Below are 16 crystals of space group P-4m2 with their maximum atomic spin moment and density. The values come from PBE calculations run in VASP.

| crystal | max. spin moment of an atom (μB) | density (g/cm³) |
|---|---|---|
| La2FeMoPb2 | 2.334 | 8.8 |
| Mn3AgN | 3.198 | 7.6 |
| FeNi3Pt4 | 3.028 | 15.5 |
| Cr2PCl | 3.652 | 3.3 |
| Fe2Pd3Pt3 | 3.271 | 14.3 |
| Cd2Co3Cu3N2 | 1.000 | 8.6 |
| FeCo3Pt3Mo | 2.965 | 14.1 |
| HfTi2NbO8 | 0.306 | 6.5 |
| Nb2Co8CuMo | 0.892 | 9.2 |
| TiAlAs2 | 0.731 | 3.8 |
| Cr2HF | 2.602 | 4.8 |
| FeCoNi3Pt3 | 3.030 | 14.0 |
| VMnFe2Co2Si2 | 2.839 | 7.3 |
| TiTaO4 | 0.702 | 7.7 |
| MnFeCo2Ni4 | 3.189 | 8.6 |
| Mg3MnTe4 | 4.169 | 3.9 |

The maximum atomic spin moment is largest for Mg3MnTe4, at 4.169 μB, and smallest for HfTi2NbO8, at 0.306 μB. No clear trend links the maximum atomic spin moments to the densities in these data. The density of Mn3AgN is 7.6 g/cm³, close to the 7.7 g/cm³ of TiTaO4. The maximum atomic spin moment, however, is 3.198 μB for Mn3AgN and 0.702 μB for TiTaO4. As a rule, PBE gives slightly too large volumes and hence slightly too low densities. Calculations of this kind do not show whether all of these crystals can be made. Some of them exist only on paper.